The table lists the change in volume per atom, distance to the site's neighbours and density of states near the Fermi level of 10 point defects in crystals that contain vanadium, calculated with PBEsol in the unnamed code.

```
crystal   crystal structure                                                                defect  change in volume (%)  mean distance to neighbours (Å)  DOS within 0.4 eV of the Fermi level (states/eV per atom)
V2AlC              P6_3/mmc                                             P-doped, cell of 32 atoms                  3.04                             2.16                                                        0.6
VO2                  rutile                                                               6.25% F                  1.37                             2.10                                                        0.5
V2N3                  P-3m1                                            Mo-doped, cell of 35 atoms                  1.01                             2.06                                                        0.5
V3Ge                  Pm-3n                                                              4.17% Mo                  0.57                             2.75                                                        1.2
VRh                  P4/mmm                                            Mo-doped, cell of 32 atoms                  0.56                             2.67                                                        1.0
VRu               CsCl type                                            Mn-doped, cell of 32 atoms                  0.02                             2.62                                                        1.4
NbVO4                  Imm2                                                               6.25% N                 -0.43                             1.79                                                        0.3
TaVC2                  R-3m                                             W-doped, cell of 28 atoms                 -0.53                             2.17                                                        0.4
V3Al2WC2               P3m1                                            Mn-doped, cell of 32 atoms                 -0.64                             1.96                                                        0.6
ZrVN2                 P-3m1  Ti-doped, −4.5% biaxial strain in the (0001) plane, cell of 36 atoms                 -0.71                             2.22                                                        0.5
```

Most crystals with a higher density of states near the Fermi level also show a larger distance to the site's neighbours. Mn-doped V3Al2WC2 and W-doped TaVC2 are one exception to this tendency: Mn-doped V3Al2WC2 has the higher density of states near the Fermi level (0.6 states/eV per atom against 0.4 states/eV per atom), yet its distance to the site's neighbours is smaller (1.96 Å against 2.17 Å). Among these crystals, the distance to the site's neighbours is largest for V3Ge with 4.17% Mo (2.75 Å) and smallest for NbVO4 with 6.25% N (1.79 Å).